Calculated mean nearest-neighbour distance and formation energy for crystals of four elements

For 18 crystals of four elements, the mean nearest-neighbour distance and formation energy below were calculated with PET-OMat-S in UPET.

| crystal | structure | mean nearest-neighbour distance (Å) | formation energy (eV/atom) |
|---|---|---|---|
| Ga3Sb3As2N4 | Cm | 2.11 | 0.24 |
| Hf2TaNbC4 | Pmmm | 2.23 | 0.10 |
| CoNi2Cu3Rh2 | Fmm2 | 2.54 | 0.09 |
| MnCoNi3Pd3 | P4mm | 2.56 | -0.04 |
| Ga4AsPN2 | Pm | 2.10 | -0.14 |
| Sc2Hf2Cu3Ag | I4mm | 2.82 | -0.15 |
| Al2In2BP5 | Cm | 2.26 | -0.28 |
| Fe2CoNiB4 | Pmm2 | 1.96 | -0.33 |
| InTlCu2Se4 | I-4 | 2.50 | -0.33 |
| Cd2Pb2Te3Se | P3m1 | 2.93 | -0.39 |
| TiTaSi2Ge2 | F222 | 2.59 | -0.40 |
| LaCeFe2Ge2 | P4mm | 2.60 | -0.50 |
| Rb2K2PCl | R-3m | 3.29 | -0.75 |
| TaVCN | R3m | 2.12 | -0.80 |
| Ti3CrMo2N6 | P-6 | 2.01 | -0.90 |
| Li4SiGeS6 | Cm | 2.24 | -0.99 |
| Cs2LiSbI6 | Amm2 | 3.15 | -1.10 |
| Y4Sc3InN8 | P2/m | 2.33 | -1.56 |

Ga3Sb3As2N4 has the highest formation energy in the table (0.24 eV/atom), and Y4Sc3InN8 has the lowest (-1.56 eV/atom). Knowing the formation energy of a crystal in this table says little about its mean nearest-neighbour distance. Averaged over the 3 crystals that contain cobalt, the formation energy is -0.09 eV/atom. The remaining crystals average -0.53 eV/atom.